Here we have 9 crystals that contain phosphorus, and the table gives their formation energy, maximum atomic spin moment and degree of spin polarisation near the Fermi level as we calculate them with PBE in GPAW.

| crystal | structure | formation energy (eV/atom) | max. spin moment of an atom (μB) | degree of spin polarisation (%) |
|---|---|---|---|---|
| FeAuP | P-62m | 0.31 | 2.560 | 33 |
| MnCoPI | P3m1 | −0.03 | 3.622 | 12 |
| Ni2PBr | R3m | −0.04 | 0.416 | 34 |
| Fe2SbP | P-6m2 | −0.07 | 0.946 | 31 |
| FeRuP | Amm2 | −0.38 | 2.381 | 5 |
| Fe3Rh3AsP2 | Pm | −0.39 | 2.371 | 77 |
| MnCrP | P4/nmm | −0.41 | 1.159 | 17 |
| ScCo3P2 | P6/mmm | −0.76 | 0.038 | 10 |
| ZrFeP | P-62m | −1.04 | 1.239 | 34 |

Knowing the maximum atomic spin moment of a crystal here tells us little about its degree of spin polarisation near the Fermi level. Compare FeRuP and Fe3Rh3AsP2. Their maximum atomic spin moment is nearly equal (2.381 μB and 2.371 μB), while their degree of spin polarisation near the Fermi level is clearly apart (5 % and 77 %). Of all these crystals, FeRuP shows the lowest degree of spin polarisation near the Fermi level at 5 %, while Fe3Rh3AsP2 reaches 77 %, the highest degree of spin polarisation near the Fermi level here.